## Band gap and mean nearest-neighbour distance for a set of crystals of space group Imm2 that contain phosphorus

For 8 crystals of space group Imm2 that contain phosphorus, the band gap and mean nearest-neighbour distance were calculated with LDA using CP2K. The values are given below. The column with the mean atomic mass is derived from the formula, not from the calculated results. The band gaps given here were calculated with LDA, which typically yields values below the measured ones.

<table>
<tr><th>crystal</th><th>band gap (eV)</th><th>mean atomic mass (u)</th><th>mean nearest-neighbour distance (Å)</th></tr>
<tr><td>AlB7PN7</td><td>0.00</td><td>14.48</td><td>1.5026</td></tr>
<tr><td>B3PN2</td><td>0.64</td><td>15.24</td><td>1.6302</td></tr>
<tr><td>B5SbAs2P2</td><td>0.47</td><td>38.76</td><td>2.0257</td></tr>
<tr><td>GaInBP3</td><td>0.20</td><td>48.05</td><td>2.2181</td></tr>
<tr><td>Al3As2P</td><td>1.42</td><td>43.63</td><td>2.3821</td></tr>
<tr><td>Ga2InAs2P</td><td>0.42</td><td>72.51</td><td>2.4025</td></tr>
<tr><td>Ga3Sb2P</td><td>0.17</td><td>80.61</td><td>2.4384</td></tr>
<tr><td>Ga3Bi2P</td><td>0.00</td><td>109.68</td><td>2.4674</td></tr>
</table>

Mean atomic mass and mean nearest-neighbour distance follow each other loosely: the crystals with a higher mean atomic mass are mostly those with a larger mean nearest-neighbour distance. An exception is found for GaInBP3 and Al3As2P: GaInBP3 has the higher mean atomic mass of the two (48.05 u against 43.63 u), yet its mean nearest-neighbour distance is smaller (2.2181 Å against 2.3821 Å). In terms of mean nearest-neighbour distance, Ga3Bi2P comes out on top with 2.4674 Å, and AlB7PN7 at the bottom with 1.5026 Å.